The table below lists the minimum direct gap, electron affinity, surface energy and ionisation energy of 8 films with (010) faces that contain oxygen, calculated with r2SCAN+D3(BJ)-ATM in the unnamed plane-wave code.

```
crystal,crystal structure,film,minimum direct gap (eV),electron affinity (eV),surface energy (J/m²),ionisation energy (eV)
TaNO(010),P2_1/c,7.6 Å,0.95,2.3,3.6,3.21
Mg3Cd2O5(010),Immm,6.7 Å,2.26,3.0,1.0,5.21
Ta2O5(010),Cmmm,19.5 Å,2.46,4.5,0.9,5.89
In2O3(010),Pbcn,8.3 Å,0.80,5.7,1.7,6.54
NbVO5(010),Cm,5.5 Å,2.27,4.7,0.7,6.88
Sc2TaNbO8(010),Cmmm,10.4 Å,2.48,4.8,0.8,7.33
HfSiO4(010),Cmmm,6.5 Å,2.65,4.9,1.3,7.59
SiGeO4(010),P2_1/c,4.4 Å,3.98,5.1,1.3,9.08
```

The ionisation energy ranges from 3.21 eV for TaNO(010) to 9.08 eV for SiGeO4(010). There is a general tendency for the ionisation energy to be higher in crystals whose minimum direct gap is larger. The tendency does not hold for Mg3Cd2O5(010) and In2O3(010). Although the minimum direct gap of Mg3Cd2O5(010) is larger (2.26 eV, compared with 0.80 eV), its ionisation energy of 5.21 eV is lower than the 6.54 eV of In2O3(010).